### Results for crystals of space group P6_3/mmc: net spin moment per atom, mean nearest-neighbour distance and formation energy

The table below lists the net spin moment per atom, mean nearest-neighbour distance and formation energy of 10 crystals of space group P6_3/mmc, as calculated with PBE in VASP.

```
crystal,net moment per atom (μB),mean nearest-neighbour distance (Å),formation energy (eV/atom)
LaCrO3,0.60,2.0534,-2.54
RbNiCl3,0.40,2.6413,-1.22
TiCrN2,0.51,2.0836,-0.95
GdCuSb,2.47,2.7746,-0.70
MgVP2,0.18,2.4842,-0.52
TaCo2,0.26,2.5009,-0.21
TiZn2,0.41,2.6345,-0.19
TiZnSn,0.28,2.7664,-0.10
CoCuPt,0.71,2.4844,0.10
FeGe,0.98,2.3551,0.37
```

The largest mean nearest-neighbour distance in the table belongs to GdCuSb (2.7746 Å). The smallest belongs to LaCrO3 (2.0534 Å). Comparing mean nearest-neighbour distance with formation energy across the table does not reveal a consistent trend.